Crystals that contain phosphorus: calculated degree of spin polarisation near the Fermi level and density of states near the Fermi level

Calculations with r2SCAN in VASP provided the degree of spin polarisation near the Fermi level and density of states near the Fermi level of the 11 crystals that contain phosphorus listed here. All calculations start from structures relaxed with PBEsol.

| crystal | structure | degree of spin polarisation (%) | DOS within 0.2 eV of the Fermi level (states/eV per atom) |
|---|---|---|---|
| V2Sb2P3Cl3 | Pmm2 | 64.48 | 0.435 |
| BaMn2P2 | I4/mmm | 20.03 | 0.522 |
| MgCrPBr | Pmm2 | 100.00 | 0.381 |
| CaCoNiP2 | I-4m2 | 15.54 | 0.369 |
| GaFe3P | Pm-3m | 24.91 | 0.471 |
| Cs2TiPCl | P-6m2 | 84.09 | 0.501 |
| Mn2PBr | R-3m | 23.87 | 0.487 |
| Ba2VPN4 | P4mm | 34.38 | 0.184 |
| Mn3Ni2AgP3 | Amm2 | 31.37 | 0.657 |
| Fe2PI | R-3m | 27.28 | 0.626 |
| CaCo2P2 | I4/mmm | 22.40 | 0.452 |

The highest degree of spin polarisation near the Fermi level belongs to MgCrPBr (100.00 %). The lowest belongs to CaCoNiP2 (15.54 %). Within this set, knowing the degree of spin polarisation near the Fermi level of a crystal says little about its density of states near the Fermi level.